Results for films that contain bismuth: surface energy and mean nearest-neighbour distance

This table covers 16 films that contain bismuth. For each it gives surface energy and mean nearest-neighbour distance, as calculated with PBE using the unnamed code.

```
crystal           crystal structure    film  surface energy (J/m²)  mean nearest-neighbour distance (Å)
Al2BiAs(11-20)                 P3m1  10.7 Å                  0.328                                2.539
BiSeCl(010)                    Pnma   4.2 Å                  0.185                                2.595
In2Ni3Bi2(110)                 C2/m   7.9 Å                  0.793                                2.597
AlInBiAs(11-20)                 R3m  20.1 Å                  0.397                                2.598
CuAuSnBi(11-20)                P3m1   4.4 Å                  0.457                                2.613
CuBi(11-20)               NiAs type   8.8 Å                  0.527                                2.660
ZnSiBi2(11-20)                  R3m   9.0 Å                  0.302                                2.683
KBiS2(10-10)                   R-3m   4.8 Å                  0.350                                2.683
GaIn4Bi3As2(100)              I-4m2   4.6 Å                  0.241                                2.736
AgBiAsI(11-20)                  R3m   6.2 Å                  0.247                                2.757
PtBi2(10-10)                   P31m  17.3 Å                  0.656                                2.778
HfPdBi(110)                    I4mm   9.6 Å                  0.959                                2.808
GaIn4Bi5(100)                 I-4m2   4.8 Å                  0.216                                2.884
Na6BiSb(11-20)                P-6m2  13.6 Å                  0.350                                3.116
YbBiSb(010)                    Amm2   9.1 Å                  0.679                                3.133
La4BiSb(100)                   I4mm   9.4 Å                  0.764                                3.290
```

The surface energy does not follow the mean nearest-neighbour distance in any clear way. Compare Na6BiSb(11-20) and YbBiSb(010). Their mean nearest-neighbour distance is almost equal (3.116 Å and 3.133 Å), but their surface energy is not (0.350 J/m² and 0.679 J/m²).